Calculations with LDA in VASP 6.6.1 gave the surface energy relative to the bulk and H2 and electron affinity of 6 films that contain germanium, which are listed here.

| crystal | crystal structure | film | surface energy against bulk and H2 (J/m²) | electron affinity (eV) |
|---|---|---|---|---|
| GeSn(10-10) | wurtzite | 11.1 Å, H-capped | 0.337 | 3.96 |
| SiGe2Sn(11-20) | P3m1 | 8.2 Å, H-capped | 0.231 | 3.66 |
| Si2Ge3Sn(010) | Imm2 | 18.0 Å, H-capped | 0.206 | 3.84 |
| SiGe(100) | Pmma | 9.9 Å, H-capped | 0.198 | 3.67 |
| SiGe2(100) | Pmn2_1 | 3.9 Å, H-capped | 0.197 | 3.04 |
| SiGeSn2(11-20) | R3m | 4.2 Å, H-capped | 0.161 | 3.47 |

In most cases, a higher surface energy relative to the bulk and H2 goes with a larger electron affinity. SiGe2Sn(11-20) and Si2Ge3Sn(010) run against this tendency: SiGe2Sn(11-20) has the higher surface energy relative to the bulk and H2 (0.231 J/m² against 0.206 J/m²), yet its electron affinity is smaller (3.66 eV against 3.84 eV). The electron affinity ranges from 3.04 eV for SiGe2(100) to 3.96 eV for GeSn(10-10).